The table listed the mean nearest-neighbour distance and formation energy of 10 crystals of space group I4/mmm that contain carbon, calculated with optB86b-vdW in VASP.

| crystal | mean nearest-neighbour distance (Å) | formation energy (eV/atom) |
|---|---|---|
| Zr3C2N | 2.320 | -1.361 |
| ZrHf2C3 | 2.313 | -1.046 |
| Hf3C2N | 2.287 | -1.431 |
| Hf2WC3 | 2.223 | -0.669 |
| Hf2TiC3 | 2.221 | -0.990 |
| Ti3C2N | 2.134 | -1.330 |
| Ti2NbCN2 | 2.126 | -1.492 |
| HfTi2CN2 | 2.122 | -1.611 |
| Ti2VCN2 | 2.080 | -1.484 |
| Li2CN2 | 1.567 | -0.775 |

- Of the crystals listed, Zr3C2N had the largest mean nearest-neighbour distance, 2.320 Å, and Li2CN2 had the smallest mean nearest-neighbour distance, 1.567 Å.
- Sorting the crystals by formation energy left their values of mean nearest-neighbour distance without any clear pattern.
- In the series Ti3C2N 2.134 Å, Zr3C2N 2.320 Å, Hf3C2N 2.287 Å, replacing one element by the next down the same group did not shift the mean nearest-neighbour distance in a single direction.